## Summary of layer spacing and energy above the bulk for sheets that contain boron

The following table gives layer spacing and energy above the bulk for 6 sheets that contain boron. These are calculated values, obtained with CP2K 2026.2 at the LDA level.

```
crystal       form  layer spacing (Å)  energy above the bulk (J/m²)
GaB3AsN3  2 layers             6.6477                           0.3
NiBBiN    2 layers             7.7925                           0.5
BAs       2 layers             3.6340                           0.2
B2TeC     2 layers             6.2500                           0.6
B4PN3     2 layers             3.4951                           0.2
BN        4 layers             3.2535                           0.2
```

The data suggest that the energy above the bulk is generally higher for crystals with a larger layer spacing. GaB3AsN3 and B2TeC are an exception: the layer spacing of GaB3AsN3 is larger (6.6477 Å against 6.2500 Å), but its energy above the bulk of 0.3 J/m² is lower than that of B2TeC (0.6 J/m²). Of the crystals listed, NiBBiN has the largest layer spacing (7.7925 Å) and BN the smallest (3.2535 Å).